Point defects in crystals that contain aluminium: density of states near the Fermi level and change in volume per atom

The density of states near the Fermi level and change in volume per atom given here for 11 point defects in crystals that contain aluminium are computed values. They come from HSE12s calculations carried out with the unnamed code.

```
crystal     crystal structure                      defect  DOS within 0.4 eV of the Fermi level (states/eV per atom)  change in volume (%)
TiAlCu2               Heusler  Hf-doped, cell of 32 atoms                                                      0.334                  1.33
TaAlCo2               Heusler  Ni-doped, cell of 32 atoms                                                      0.249                 −0.80
AlRu                CsCl type  Mo-doped, cell of 32 atoms                                                      0.383                  1.51
Al2Pt            antifluorite  Ir-doped, cell of 24 atoms                                                      0.347                 −0.32
Ti4AlRu5               P4/mmm                      25% Hf                                                      0.189                  3.83
AlCuPt2                P4/mmm  Au-doped, cell of 32 atoms                                                      0.179                  1.47
Sr3NbAl2O9              P-3m1                    16.7% La                                                      0.248                 −0.01
AlPd                CsCl type  Ni-doped, cell of 32 atoms                                                      0.278                 −1.04
NbAlRu2               Heusler  Si-doped, cell of 32 atoms                                                      0.156                 −0.64
Al3Cu2                  P-3m1  Zn-doped, cell of 30 atoms                                                      0.231                 −0.03
Nb2AlC               P6_3/mmc                    12.5% Cd                                                      0.320                  1.18
```

The change in volume per atom of Ti4AlRu5 with 25% Hf is the largest in this set, at 3.83 %. At the other end, Ni-doped AlPd has a change in volume per atom of −1.04 %. Within this set, the density of states near the Fermi level does not follow the change in volume per atom in any evident way. The mean change in volume per atom is 1.57 % for the 3 crystals that contain ruthenium. It is 0.22 % for all other crystals listed.